### Data brief: substitution energy, distance to the site's neighbours and maximum gap near the Fermi level of point defects in crystals that contain sulfur

This brief covers 7 point defects in crystals that contain sulfur. Their substitution energy, distance to the site's neighbours and maximum gap near the Fermi level were calculated with rVV10, run in the unnamed code.

```
crystal,crystal structure,defect,substitution energy (eV),mean distance to neighbours (Å),max. gap near the Fermi level (eV)
W3MoS8,P-6m2,"P-doped, cell of 36 atoms",1.799,2.4421,0.33
W2Mo2TeS7,Cm,"P-doped, cell of 24 atoms",1.720,2.4523,0.57
GeS,Pnma,"P-doped, cell of 32 atoms",1.789,2.4614,1.13
HfS2,CdI2 type,"Rh-doped, cell of 27 atoms",4.444,2.4846,1.06
ZrSeS,Cm,"Al-doped, cell of 36 atoms",2.861,2.5564,0.54
Sb2S3,Pnma,"Au-doped, cell of 40 atoms",1.885,2.5716,0.46
SnS2,P6_3mc,"Y-doped, cell of 24 atoms",-2.714,2.7240,0.51
```

The distance to the site's neighbours of Y-doped SnS2 is the largest in the table, at 2.7240 Å, and that of P-doped W3MoS8 the smallest, at 2.4421 Å. The distance to the site's neighbours does not follow the maximum gap near the Fermi level in any clear way here.